**Table of densities of states near the Fermi level for crystals that contain aluminium**

In this experiment 8 crystals that contain aluminium were calculated with MS2 in GPAW, and their densities of states near the Fermi level are set out below. The crystal structures had been relaxed beforehand with PBEsol. The column of mean atomic mass derives from the formula alone, not from the calculations.

| crystal | mean atomic mass (u) | DOS within 0.2 eV of the Fermi level (states/eV per atom) |
|---|---|---|
| NbAlRu2 (Heusler) | 81 | 0.046 |
| AlAg (NiAs type) | 67 | 0.308 |
| LuAl3 (Cu3Au type) | 64 | 0.311 |
| Al4Ni3Rh (P4/mmm) | 48 | 0.344 |
| AlGaIrRu (P4mm) | 97 | 0.351 |
| Al2Ga (P-3m1) | 41 | 0.382 |
| SrAl2 (cubic Laves) | 47 | 0.471 |
| Nb6AlAs (Pm-3) | 82 | 1.171 |

As far as this table goes, the mean atomic mass does not follow the density of states near the Fermi level in any clear way.